The table lists the maximum shift of a host atom and defect formation energy of 11 point defects in crystals that contain germanium, calculated with PET-MAD-S 1.6 in UPET.

```
crystal	crystal structure	defect	max. shift of a host atom (Å)	defect formation energy (eV)
Si5Ge	Imm2	Si vacancy (next to 4 Si), cell of 29 atoms	0.346	4.03
Si6GeSnC6	R3m	C-on-Si antisite (site 2 of 6), cell of 42 atoms	0.695	3.47
SiGeO4	C222_1	Si interstitial, cell of 25 atoms	0.868	3.20
Si4Ge5Sn	Imm2	Si vacancy (site 3 of 4), cell of 29 atoms	0.323	2.91
SiGe	Imm2	Si vacancy, −1% biaxial strain in the (001) plane, cell of 31 atoms	0.361	2.83
W2Si3Ge	Cmmm	Si vacancy (next to 2 Ge, 3 Si and 5 W), cell of 23 atoms	0.209	1.55
SiGe2SnO8	C2	Ge interstitial, cell of 25 atoms	1.826	1.36
Ru4Si3Ge	R3	H interstitial, cell of 33 atoms	0.112	0.40
Si2Ge9Sn	P3m1	Sn-on-Ge antisite (site 5 of 9), cell of 36 atoms	0.135	0.28
GeSb2Te3Se	–	Te-on-Se antisite, sheet, cell of 28 atoms	0.112	0.11
Si7Ge	R3	Ge-on-Si antisite (site 1 of 3), cell of 32 atoms	0.056	-1.58
```

A higher defect formation energy usually goes together with a larger maximum shift of a host atom in this table. The Si vacancy in Si5Ge has a higher defect formation energy than the Ge interstitial in SiGe2SnO8 (4.03 eV against 1.36 eV), but its maximum shift of a host atom is smaller (0.346 Å against 1.826 Å). With 4.03 eV, the Si vacancy in Si5Ge has the highest defect formation energy in the table, while the Ge-on-Si antisite in Si7Ge has the lowest, -1.58 eV.